Single layers: ionisation energy, electron affinity and minimum direct gap

For 8 single layers, the table gives the ionisation energy, electron affinity and minimum direct gap obtained from LAK calculations in VASP. All calculations start from structures previously relaxed with PBE.

| crystal | ionisation energy (eV) | electron affinity (eV) | minimum direct gap (eV) |
|---|---|---|---|
| GeS | 5.2 | 3.102 | 3.21 |
| BiI3 | 6.8 | 3.827 | 3.15 |
| SbI3 | 6.3 | 3.844 | 2.61 |
| InAgI2 | 5.7 | 3.185 | 2.59 |
| AsI3 | 6.4 | 3.924 | 2.55 |
| Sc4Se3S3 | 7.0 | 4.895 | 2.13 |
| HfSn2S6 | 7.2 | 5.491 | 2.10 |
| Sc4Se3O3 | 5.8 | 4.568 | 1.35 |

In general, a larger electron affinity goes with a higher ionisation energy in this table. With an electron affinity of 4.568 eV, Sc4Se3O3 exceeds BiI3 (3.827 eV) in this respect, yet the ionisation energy of Sc4Se3O3, 5.8 eV, is lower than that of BiI3, 6.8 eV. The highest ionisation energy in the table belongs to HfSn2S6 (7.2 eV), the lowest to GeS (5.2 eV).